For 7 crystals of space group Fmm2 that contain sulfur, formation energy, lattice parameter a and lattice parameter b were calculated with SevenNet-0 in SevenNet. The table sums up what came out.

```
crystal       formation energy (eV/atom)   a (Å)   b (Å)
MgCu2SiSe2S2                     −0.6162   7.829   7.872
CdAg2GeSe2S2                     −0.3280   8.077   8.377
Ag2HgGeSe2S2                     −0.2198   8.153   8.413
Ba6Sr6Pb4S3O                     −1.1271  11.257  11.468
Ba6Sr6Pb4SO3                     −1.3462  10.898  11.112
ZnAg2GeSe2S2                     −0.3466   7.661   8.029
MgAg2GeSe2S2                     −0.4857   7.871   8.208
```

The largest lattice parameter a in the table belongs to Ba6Sr6Pb4S3O, at 11.257 Å, and the smallest to ZnAg2GeSe2S2, at 7.661 Å. Sorting by lattice parameter a mostly sorts by lattice parameter b as well: crystals with a larger lattice parameter a generally show a larger lattice parameter b. The trend breaks for MgCu2SiSe2S2 and ZnAg2GeSe2S2. With 7.829 Å against 7.661 Å, the lattice parameter a of MgCu2SiSe2S2 is larger, while its lattice parameter b of 7.872 Å is smaller than the 8.029 Å of ZnAg2GeSe2S2.